Each row of the table belongs to one of 9 crystals of space group Pmm2 and gives lattice parameter a, minimum direct gap and density, calculated with PBEsol in SIESTA.

```
crystal     a (Å)  minimum direct gap (eV)  density (g/cm³)
Zn3CdTe4    4.396                    1.067            5.647
MgCdHg2Se4  4.359                    0.286            6.259
AlInSbAs    4.317                    0.221            4.863
K2TaNbO6    3.983                    1.893            5.856
Na2TaNbO6   3.938                    1.952            5.605
Li2TaNbO6   3.907                    1.896            5.173
BaCaTi2O6   3.892                    2.199            5.053
Zr3HfO8     3.587                    4.131            7.235
Al7GaN8     3.113                    3.137            3.608
```

As a rule, a larger minimum direct gap goes with a smaller lattice parameter a in this table. Against the trend, the lattice parameter a of Zn3CdTe4 (4.396 Å) is larger than that of AlInSbAs (4.317 Å), even though the minimum direct gap of Zn3CdTe4 is larger, 1.067 eV against 0.221 eV. Looking at the minimum direct gap alone, the range runs from 0.221 eV for AlInSbAs to 4.131 eV for Zr3HfO8. A mean minimum direct gap of 2.414 eV belongs to the 5 crystals that contain oxygen. For the remaining crystals it is 1.178 eV.